The table below lists 10 crystals that contain titanium together with their longitudinal speed of sound and Poisson's ratio, all of which were calculated with PET-OMat-S in UPET.

| crystal | longitudinal speed of sound (km/s) | Poisson's ratio |
|---|---|---|
| TiCrN (P3m1) | 7.345 | 0.302 |
| Zr2HfTiN4 (P2/m) | 7.074 | 0.263 |
| HfTiV2Si4 (Pm) | 6.686 | 0.251 |
| Ti3MoSi2 (P-3m1) | 6.628 | 0.330 |
| Hf3Ti2NbN6 (Amm2) | 6.504 | 0.282 |
| MgTiIn2N4 (P-6m2) | 6.044 | 0.348 |
| TiCo6W (P-6m2) | 5.931 | 0.277 |
| Ti3TaMn4 (Fmmm) | 5.682 | 0.338 |
| Ti3Ni2Mo (P4/mmm) | 5.589 | 0.367 |
| TiNiGe2 (Pmn2_1) | 4.713 | 0.367 |

The table suggests that the Poisson's ratio runs against the longitudinal speed of sound, so that a higher longitudinal speed of sound generally goes along with a lower Poisson's ratio. Ti3MoSi2 and TiCo6W run against this tendency. Ti3MoSi2 has the higher longitudinal speed of sound (6.628 km/s against 5.931 km/s), while its Poisson's ratio of 0.330 is higher than the 0.277 of TiCo6W.